## Debye temperature, heat capacity at 300 K and shear modulus in a set of crystals of space group Pm-3m

The table below lists the Debye temperature, heat capacity at 300 K and shear modulus of 17 crystals of space group Pm-3m, all calculated with PBEsol in VASP.

| crystal | elastic Debye temperature (K) | isobaric heat capacity at 300 K (J/(K·mol of atoms)) | shear modulus (GPa) |
|---|---|---|---|
| Ca3CdF8 | 438 | 22.7 | 39 |
| KNa3F4 | 421 | 24.7 | 25 |
| Ba3SrS4 | 269 | 24.4 | 28 |
| NaAg3Cl4 | 183 | 25.8 | 11 |
| Ca3PbS4 | 350 | 23.8 | 37 |
| SrCa3O4 | 586 | 22.1 | 73 |
| KNa3Cl4 | 284 | 25.8 | 13 |
| SrCa3Se4 | 313 | 24.4 | 33 |
| Ca4SeS3 | 420 | 23.7 | 40 |
| Sc4SN3 | 787 | 20.9 | 129 |
| RbK3Br4 | 162 | 26.0 | 8 |
| Y4BiAs3 | 307 | 24.3 | 48 |
| TaO | 528 | 20.4 | 181 |
| Cs3RbI4 | 97 | 26.3 | 5 |
| K4IBr3 | 159 | 26.1 | 7 |
| YPb3S4 | 201 | 25.4 | 22 |
| SrCa3S4 | 420 | 23.6 | 39 |

Most of the time, the crystals whose shear modulus is higher are the ones whose heat capacity at 300 K is lower. This does not hold for Y4BiAs3 and Ca3CdF8, though: the shear modulus of Y4BiAs3 is higher (48 GPa compared with 39 GPa), yet its heat capacity at 300 K is higher than that of Ca3CdF8 (24.3 J/(K·mol of atoms) compared with 22.7 J/(K·mol of atoms)). The 4 crystals that contain potassium have a mean heat capacity at 300 K of 25.6 J/(K·mol of atoms), compared with 23.7 J/(K·mol of atoms) for the others. We can follow a single element down its group in SrCa3O4 22.1 J/(K·mol of atoms), SrCa3S4 23.6 J/(K·mol of atoms), SrCa3Se4 24.4 J/(K·mol of atoms). The heat capacity at 300 K increases at each step. Cs3RbI4 comes out with the highest heat capacity at 300 K in the table, 26.3 J/(K·mol of atoms), while TaO has the lowest, 20.4 J/(K·mol of atoms).